These are my r2SCAN+D3(BJ) results from the unnamed code for 13 point defects in crystals that contain sulfur, listing the maximum shift of a host atom, outward shift of the neighbours and defect formation energy of each.

| crystal | crystal structure | defect | max. shift of a host atom (Å) | mean outward shift of neighbours (Å) | defect formation energy (eV) |
|---|---|---|---|---|---|
| WMo3S8 | Pmm2 | S vacancy (site 4 of 4), cell of 23 atoms | 0.037 | -0.026 | 3.4 |
| NbSeS | Pm | Se-on-S antisite (site 2 of 2), cell of 36 atoms | 0.039 | 0.029 | 0.5 |
| Mo4Te3Se4S | P3m1 | Se-on-S antisite, cell of 48 atoms | 0.040 | 0.039 | 0.3 |
| Nb2SeS3 | P3m1 | S-on-Se antisite (site 1 of 2), cell of 36 atoms | 0.041 | -0.039 | -0.5 |
| NbWSeS3 | Cm | Nb-on-W antisite (next to 3 S and 3 Se), cell of 24 atoms | 0.074 | 0.039 | -0.9 |
| ZrHf2Nb2S10 | Cm | Hf-on-Nb antisite (site 1 of 2), cell of 30 atoms | 0.081 | 0.028 | -1.8 |
| TiNbS4 | P-6m2 | Nb vacancy, cell of 23 atoms | 0.088 | 0.074 | 6.2 |
| WSeS | Pm | Se vacancy (site 3 of 4), cell of 23 atoms | 0.092 | -0.073 | 3.1 |
| ZrSnSe2S2 | P3m1 | Sn-on-Se antisite (next to 3 Sn), cell of 24 atoms | 0.122 | 0.046 | 2.0 |
| Hf5Se9S | P3m1 | Se vacancy (site 3 of 9), cell of 44 atoms | 0.347 | 0.324 | 4.1 |
| PtTeS | P-3m1 | S-on-Pt antisite (next to 6 S), cell of 24 atoms | 0.472 | 0.202 | 2.0 |
| Nb2Sn2SeS7 | P3m1 | Nb vacancy (next to 3 S and 3 Se), cell of 35 atoms | 0.544 | 0.201 | 4.4 |
| Ba2CuHgS4 | P4/mmm | Hg vacancy, cell of 31 atoms | 0.629 | 0.258 | 1.6 |

Of all the entries, the Se vacancy in Hf5Se9S comes out with the largest outward shift of the neighbours (0.324 Å), while the smallest outward shift of the neighbours belongs to the Se vacancy in WSeS (-0.073 Å). I see a tendency for a larger maximum shift of a host atom to come with a larger outward shift of the neighbours, with a few entries that don't follow it. It doesn't hold for every pair. For the Se vacancy in WSeS I get a maximum shift of a host atom of 0.092 Å and an outward shift of the neighbours of -0.073 Å, for the Se-on-S antisite in Mo4Te3Se4S a maximum shift of a host atom of 0.040 Å and an outward shift of the neighbours of 0.039 Å, so the Se vacancy in WSeS has the larger maximum shift of a host atom but its outward shift of the neighbours is smaller. I get a mean outward shift of the neighbours of -0.020 Å for the 3 crystals that contain tungsten and 0.116 Å for all others.